### Calculated transverse speed of sound and lattice parameter a of crystals of space group I-42d that contain arsenic

Listed below are 6 crystals of space group I-42d that contain arsenic together with their transverse speed of sound and lattice parameter a, as calculated with MACE-MPA-0 in MACE.

| crystal | transverse speed of sound (km/s) | a (Å) |
|---|---|---|
| CdGeAs2 | 1.905 | 6.083 |
| MgSiAs2 | 2.687 | 5.997 |
| MgSnAs2 | 1.947 | 6.136 |
| CdSnAs2 | 1.633 | 6.220 |
| ZnSnAs2 | 2.168 | 5.931 |
| MgGeAs2 | 2.236 | 6.048 |

Crystals with a larger lattice parameter a mostly show a lower transverse speed of sound, even if a few do not follow this pattern. Compare MgSiAs2 with ZnSnAs2. Although MgSiAs2 has the larger lattice parameter a (5.997 Å versus 5.931 Å), its transverse speed of sound of 2.687 km/s is higher than that of ZnSnAs2, which is 2.168 km/s.